Computed bulk modulus and mean nearest-neighbour distance for crystals of space group P4/mmm

This brief records the bulk modulus and mean nearest-neighbour distance calculated for 9 crystals of space group P4/mmm. All values came from PBEsol calculations run in VASP.

| crystal | bulk modulus (GPa) | mean nearest-neighbour distance (Å) |
|---|---|---|
| Sr2AsF | 47.5 | 2.6806 |
| Ca2AsH | 46.5 | 2.5254 |
| NaLaSi2O6 | 227.3 | 1.9371 |
| NiCu | 199.9 | 2.4678 |
| Sc3AlN4 | 216.3 | 2.1199 |
| Pb4Te3Se | 46.5 | 3.1412 |
| RbKIBr | 12.8 | 3.4592 |
| Ge4Se3S | 68.0 | 2.7201 |
| InAuSn2 | 69.3 | 3.1671 |

Of all entries, RbKIBr gave the largest mean nearest-neighbour distance (3.4592 Å) and NaLaSi2O6 the smallest (1.9371 Å). Where the bulk modulus was higher, the mean nearest-neighbour distance was usually smaller. InAuSn2 (bulk modulus 69.3 GPa, mean nearest-neighbour distance 3.1671 Å) and Ca2AsH (bulk modulus 46.5 GPa, mean nearest-neighbour distance 2.5254 Å) did not fit: the crystal with the higher bulk modulus had the larger mean nearest-neighbour distance.